**Calculated density and mean nearest-neighbour distance for crystals that contain lanthanum**

The table below lists the density and mean nearest-neighbour distance of 11 crystals that contain lanthanum, all calculated with MACE-MPA-0 in MACE.

```json
[
  {"crystal": "RbLaMg2O4", "structure": "P4/mmm", "density (g/cm³)": 4.33, "mean nearest-neighbour distance (Å)": 2.2399},
  {"crystal": "LaFeNi4", "structure": "P-6m2", "density (g/cm³)": 8.09, "mean nearest-neighbour distance (Å)": 2.5364},
  {"crystal": "K2La2BiSb", "structure": "Imm2", "density (g/cm³)": 5.23, "mean nearest-neighbour distance (Å)": 3.3647},
  {"crystal": "La4Se3S2O2", "structure": "Amm2", "density (g/cm³)": 5.36, "mean nearest-neighbour distance (Å)": 2.6030},
  {"crystal": "LaTi2BiO6", "structure": "R32", "density (g/cm³)": 7.11, "mean nearest-neighbour distance (Å)": 2.1115},
  {"crystal": "LaGdRu6Sn4", "structure": "P6/mmm", "density (g/cm³)": 9.55, "mean nearest-neighbour distance (Å)": 2.7811},
  {"crystal": "LiLaSn2O6", "structure": "Pmm2", "density (g/cm³)": 5.84, "mean nearest-neighbour distance (Å)": 2.1076},
  {"crystal": "La2AlRuO6", "structure": "C2/m", "density (g/cm³)": 6.95, "mean nearest-neighbour distance (Å)": 2.0301},
  {"crystal": "LaAlO3", "structure": "C2/m", "density (g/cm³)": 5.18, "mean nearest-neighbour distance (Å)": 1.9928},
  {"crystal": "LaAuO2", "structure": "Pnnm", "density (g/cm³)": 8.75, "mean nearest-neighbour distance (Å)": 2.1314},
  {"crystal": "La2O3", "structure": "Pnma", "density (g/cm³)": 6.75, "mean nearest-neighbour distance (Å)": 2.4100}
]
```

Looking at the mean nearest-neighbour distance, the values span from 1.9928 Å for LaAlO3 to 3.3647 Å for K2La2BiSb. The density does not follow the mean nearest-neighbour distance in any recognisable pattern across this set. A similar mean nearest-neighbour distance does not guarantee a similar density, as LiLaSn2O6 and LaAuO2 show. Their mean nearest-neighbour distance values are 2.1076 Å and 2.1314 Å, but their density values are 5.84 g/cm³ and 8.75 g/cm³.